## Exercise: comparing formation energy and Debye temperature across crystals that contain niobium

In this exercise we look at 9 crystals that contain niobium. For each one, the formation energy and Debye temperature were calculated with PET-OMat-S, using UPET 0.3.1.

| crystal | formation energy (eV/atom) | elastic Debye temperature (K) |
|---|---|---|
| Ta3Nb2VN6 (P31m) | -1.126 | 586.16 |
| Nb2CrCo3 (P6_3/mmc) | -0.153 | 467.52 |
| TaNbAl6 (C2/m) | -0.370 | 526.22 |
| Nb2Co2CuAg (Pmna) | 0.195 | 363.26 |
| NbVSi2 (R-3m) | -0.115 | 406.50 |
| TaNb3B4 (Pm-3m) | -0.619 | 564.27 |
| Ta2NbCN2 (P-6m2) | -0.915 | 589.51 |
| NbW7C8 (Fm-3m) | 0.166 | 535.76 |
| TiTa2NbN4 (Pmm2) | -1.299 | 660.54 |

Comparing the columns, crystals with a higher Debye temperature mostly have a lower formation energy. A departure from this is found for NbW7C8 and Nb2CrCo3. Although the Debye temperature of NbW7C8 is higher (535.76 K versus 467.52 K), its formation energy is higher (0.166 eV/atom versus -0.153 eV/atom).

Reading down the formation energy column, Nb2Co2CuAg has the highest value at 0.195 eV/atom, and TiTa2NbN4 has the lowest at -1.299 eV/atom. Among the crystals, 3 contain nitrogen. Their formation energy averages -1.113 eV/atom, and that of the other crystals averages -0.149 eV/atom.